# Table of degree of spin polarisation near the Fermi level, density of states near the Fermi level and maximum atomic spin moment for crystals of three elements

We calculate the degree of spin polarisation near the Fermi level, density of states near the Fermi level and maximum atomic spin moment of 12 crystals of three elements with LDA, using VASP 6.6.1, and collect the results in the table below. You start from structures that were already relaxed with PBEsol. The mean atomic mass is not a result of the calculations. It follows directly from the formula.

```
crystal	structure	degree of spin polarisation (%)	mean atomic mass (u)	DOS within 0.2 eV of the Fermi level (states/eV per atom)	max. spin moment of an atom (μB)
YZrFe4	F-43m	6.8	67	1.0	1.58
NbMnSi2	P2_1	8.2	51	0.8	0.65
Mn2Fe3Co3	Pmm2	11.8	57	1.3	0.89
CaMnSi	P4/nmm	11.9	41	0.7	1.71
YNbFe4	F-43m	19.5	68	1.2	1.55
FeNiB	Fmmm	25.6	42	1.0	1.06
Fe5Ni4Pt	P4/mmm	33.6	71	0.8	2.51
FeCoPt	C2/m	45.5	103	1.1	2.66
FeCo3Si2	C2/m	46.9	48	1.1	2.20
Mn6GaSn	P-6m2	60.8	65	1.5	1.22
Co3Cu3Sn2	R-3m	60.9	76	1.1	1.37
CuSnF6	R-3	100.0	37	0.5	0.76
```

The degree of spin polarisation near the Fermi level and the density of states near the Fermi level show no clear relation in this table. Of all entries, CuSnF6 shows the highest degree of spin polarisation near the Fermi level (100.0 %) and YZrFe4 the lowest (6.8 %).